This table gathers calculated values of the mean nearest-neighbour distance, formation energy and density for 12 crystals that contain cobalt. All of them come from SevenNet-l3i5 calculations run in SevenNet.

| crystal | structure | mean nearest-neighbour distance (Å) | formation energy (eV/atom) | density (g/cm³) |
|---|---|---|---|---|
| CrFeCo6Si8 | R3 | 2.3122 | -0.57 | 6.4 |
| Co3Ni5Si8 | Pm | 2.2885 | -0.53 | 6.0 |
| Mn2FeCoB4 | Pm | 1.9641 | -0.45 | 6.9 |
| Al8CoNi3 | P4/mmm | 2.4392 | -0.42 | 4.1 |
| CoPtSi2Ge2 | R-3m | 2.3758 | -0.34 | 8.2 |
| CoMoSi | half-Heusler | 2.4141 | -0.31 | 7.0 |
| NbCo3 | Cu3Au type | 2.5806 | -0.17 | 9.2 |
| CoSn | P6/mmm | 2.6191 | -0.14 | 8.6 |
| Fe2CoNi | P2/m | 2.5064 | -0.07 | 8.4 |
| Co12Pd3Ir | P-6m2 | 2.4852 | 0.05 | 10.4 |
| Fe2Co3Ag3 | P4mm | 2.5140 | 0.17 | 9.0 |
| Co2AgIr | Pmmm | 2.5556 | 0.31 | 12.6 |

As a broad tendency, the crystals with a higher formation energy are also the ones with a higher density, though not in every case. The tendency does not hold for Al8CoNi3 and CrFeCo6Si8. Here the crystal with the higher formation energy is Al8CoNi3 (-0.42 eV/atom against -0.57 eV/atom), but the density of Al8CoNi3 (4.1 g/cm³) is lower than that of CrFeCo6Si8 (6.4 g/cm³).

The comparison of Fe2CoNi with NbCo3 gives another exception. Although the formation energy of Fe2CoNi is higher at -0.07 eV/atom, against -0.17 eV/atom for NbCo3, its density of 8.4 g/cm³ is lower than the 9.2 g/cm³ found for NbCo3. For the 4 entries that contain silicon, the formation energy averages -0.44 eV/atom, compared with -0.09 eV/atom for all other entries. Of the crystals in the table, Co2AgIr has the highest formation energy, at 0.31 eV/atom, and CrFeCo6Si8 the lowest formation energy, at -0.57 eV/atom.